### Table of net spin moment per atom and mean nearest-neighbour distance for crystals of space group P-3m1 that contain oxygen

For 11 crystals of space group P-3m1 that contain oxygen, net spin moment per atom and mean nearest-neighbour distance were calculated with PBE using VASP. The results are listed below.

```
crystal	net moment per atom (μB)	mean nearest-neighbour distance (Å)
Gd2SeO2	2.80	2.4605
Ni2CuO3	0.50	2.0781
Ba2MnCrO6	0.37	2.1170
Pr2O3	0.80	2.3769
GaInFe2O6	0.85	2.0016
NaLiFe4O6	1.50	2.1099
Ba3SrMn4O12	0.60	2.1101
Ba3ZrRu2O9	0.27	2.1980
La3TiAl2O9	0.06	2.0700
YScMn2O6	0.80	1.9832
YScTi2O6	0.11	2.0429
```

The data show no consistent pattern between net spin moment per atom and mean nearest-neighbour distance. The largest mean nearest-neighbour distance in the table belongs to Gd2SeO2 at 2.4605 Å, the smallest to YScMn2O6 at 1.9832 Å.